For 10 crystals of two elements we calculated the elastic constant C44, Poisson's ratio and transverse speed of sound with r2SCAN+rVV10 in VASP 6.6.1, and the results are in the table below. The mean atomic mass is not a calculated result. It follows directly from the formula.

```
crystal,mean atomic mass (u),C44 (GPa),Poisson's ratio,transverse speed of sound (km/s)
YB6 (Pm-3m),22.0,40,0.2931,4.820
Ru3Mo (Cu3Au type),99.8,238,0.2723,3.848
HfO2 (fluorite),70.2,76,0.3063,3.378
Mg2Sn (antifluorite),55.8,39,0.1998,3.138
SrF2 (fluorite),41.9,33,0.3019,2.868
CdO (rock salt),64.2,51,0.3405,2.603
InAs (zinc blende),94.9,38,0.2973,2.241
PbF2 (fluorite),81.7,23,0.3633,1.755
HgF2 (fluorite),79.5,14,0.4114,1.498
PdBi2 (I4/mmm),174.8,13,0.3753,1.184
```

HgF2 comes out with the highest Poisson's ratio, at 0.4114, while Mg2Sn has the lowest Poisson's ratio, at 0.1998. There is a rough trend that the Poisson's ratio is lower where the transverse speed of sound is higher. YB6 and Mg2Sn go the other way. Although the transverse speed of sound of YB6 (4.820 km/s) is higher than that of Mg2Sn (3.138 km/s), the Poisson's ratio of YB6 (0.2931) is higher than that of Mg2Sn (0.1998). Looking at the 3 crystals that contain fluorine, their Poisson's ratio averages 0.3589. The other crystals average 0.2978.